## Density of states near the Fermi level and volume per atom of crystals of space group R3m from calculation

The table below collects the calculated density of states near the Fermi level and volume per atom of 10 crystals of space group R3m, obtained with rSCAN in VASP 6.6.1.

| crystal | DOS within 0.2 eV of the Fermi level (states/eV per atom) | volume per atom (Å³) |
|---|---|---|
| SiSn2Pb | 0.092 | 33.0 |
| Ge5Sn4Pb | 0.094 | 29.7 |
| Ga3In2Sb4P | 0.054 | 29.6 |
| SiGe5Sn4 | 0.079 | 27.5 |
| In2B3Sb4P | 0.320 | 22.2 |
| AlBSbAs | 0.140 | 21.2 |
| Li2Cd4AgAu | 0.274 | 18.3 |
| Li2Cd4AuPt | 0.262 | 17.9 |
| Ti2SiN | 0.293 | 12.2 |
| B2AsN | 0.037 | 9.7 |

Here the volume per atom and the density of states near the Fermi level appear to vary independently of each other. Across the table, the volume per atom is largest for SiSn2Pb (33.0 Å³) and smallest for B2AsN (9.7 Å³).

These calculations leave open whether all of the crystals can be made. Some of them exist only on paper.